Volume per atom and density of crystals of space group Cmcm

Using VASP 6.6.1 with rVV10, volume per atom and density were calculated for 10 crystals of space group Cmcm. The table gives the results. Mean atomic masses come from the formulas, not from the calculations.

\begin{tabular}{lrrr}
\hline
crystal & volume per atom (Å³) & mean atomic mass (u) & density (g/cm³) \\
\hline
CoPbH3 & 11.8 & 54 & 7.60 \\
MoO3 & 12.8 & 36 & 4.67 \\
NbSi2 & 15.5 & 50 & 5.31 \\
TiAl2 & 16.2 & 34 & 3.49 \\
NbS2 & 20.1 & 52 & 4.32 \\
MoS3 & 22.5 & 48 & 3.55 \\
MoSe3 & 25.6 & 83 & 5.40 \\
WSe3 & 25.9 & 105 & 6.73 \\
Ge2Te & 29.4 & 91 & 5.15 \\
Sn2Te & 38.0 & 122 & 5.31 \\
\hline
\end{tabular}

Between CoPbH3 (11.8 Å³) and Sn2Te (38.0 Å³) lies the whole spread of volume per atom in this table. A larger volume per atom tends to come with a higher mean atomic mass in this set.

TiAl2 and CoPbH3 go against this: TiAl2 has the larger volume per atom (16.2 Å³ against 11.8 Å³), yet its mean atomic mass is lower, 34 u against 54 u. Going down the group, with one element exchanged at each step, the volume per atom rises every time: MoO3 12.8 Å³, MoS3 22.5 Å³, MoSe3 25.6 Å³.